This table collects calculated longitudinal speed of sound, bulk modulus and Young's modulus for 6 crystals of three elements, obtained with PET-OMat-S in UPET 0.3.1. The mean atomic mass is given by the composition and needs no calculation.

| crystal | structure | longitudinal speed of sound (km/s) | bulk modulus (GPa) | Young's modulus (GPa) | mean atomic mass (u) |
|---|---|---|---|---|---|
| Ti7CN6 | R-3m | 9.589 | 270 | 403 | 31 |
| TaNbRu2 | P2/m | 5.258 | 232 | 217 | 119 |
| Ni3IrSi4 | Cc | 5.868 | 176 | 183 | 60 |
| ZrCu2Si2 | I4/mmm | 6.119 | 142 | 181 | 55 |
| Zn4CdS5 | R3m | 4.992 | 65 | 76 | 53 |
| Hg2TeS | P-4m2 | 2.832 | 41 | 36 | 140 |

Of all entries, Ti7CN6 has the highest bulk modulus (270 GPa) and Hg2TeS the lowest bulk modulus (41 GPa). The order by Young's modulus and the order by bulk modulus are identical for all crystals.